This memo covers 8 crystals of two elements. Their densities of states near the Fermi level come from PW91 calculations run in GPAW 26.7.0 and are given in the table that follows. Before these calculations, all structures had been relaxed with PBEsol. Unlike the other columns, the mean atomic mass needs no calculation, since the formula alone determines it.

```
crystal,structure,mean atomic mass (u),DOS within 0.2 eV of the Fermi level (states/eV per atom)
NiAs,NiAs type,66.8,0.557
Al2Cu,Cmmm,39.2,0.342
TaN,P-62m,97.5,0.095
Al4Cu,Immm,34.3,0.400
NiRu3,Pmmm,90.5,1.212
PdF2,P4_2/mnm,48.1,0.781
NiSb,NiAs type,90.2,0.516
WMo,P2/m,139.9,0.535
```

The density of states near the Fermi level spans a range from 0.095 states/eV per atom for TaN up to 1.212 states/eV per atom for NiRu3. Knowing the mean atomic mass of a crystal in this set does not tell you much about its density of states near the Fermi level. Group the rows into the 3 crystals that contain nickel and the rest. The first group has a mean density of states near the Fermi level of 0.762 states/eV per atom, the second a mean of 0.431 states/eV per atom.